## Calculated change in volume per atom and distance to the site's neighbours of point defects in crystals that contain germanium

Each row holds one of 14 point defects in crystals that contain germanium, together with its change in volume per atom and distance to the site's neighbours. The values come from PBE calculations run in the unnamed code.

| crystal | crystal structure | defect | change in volume (%) | mean distance to neighbours (Å) |
|---|---|---|---|---|
| Si7Ge4Sn | Cm | 14.3% P | −0.857 | 2.393 |
| Si3GeO8 | C2/m | 6.25% F | 3.787 | 1.954 |
| SiGe11 | P3m1 | Ga-doped, cell of 48 atoms | −0.207 | 2.464 |
| Ge4Te3S | Cm | 6.25% Ga | −0.333 | 2.533 |
| BaSr2MgGe2O8 | P-3m1 | F-doped, cell of 28 atoms | 1.912 | 2.217 |
| CdGeAs2 | Amm2 | 12.5% In | 0.645 | 2.721 |
| SiGe6 | C2/m | 25% Ga | 0.572 | 2.465 |
| GeSn2C | Cm | B-doped, cell of 36 atoms | −3.974 | 1.562 |
| Si4Ge4PbC | Imm2 | 25% Sb | 10.482 | 2.574 |
| Si4GeC3 | P-43m | B-doped, cell of 64 atoms | −1.205 | 1.865 |
| Hf2SiGeO8 | I-4 | Sb-doped, cell of 60 atoms | 2.367 | 1.998 |
| GePb3TeSe3 | Cm | 16.7% Cl | 0.660 | 3.210 |
| Si5Ge3Sn6 | Cm | Mg-doped, cell of 28 atoms | −1.262 | 2.766 |
| Nb3Ge | Pm-3n | Zr-doped, cell of 32 atoms | 0.757 | 3.038 |

The largest distance to the site's neighbours in the table belongs to GePb3TeSe3 with 16.7% Cl, at 3.210 Å, and the smallest to B-doped GeSn2C, at 1.562 Å. Between distance to the site's neighbours and change in volume per atom there is no evident trend across the listed crystals.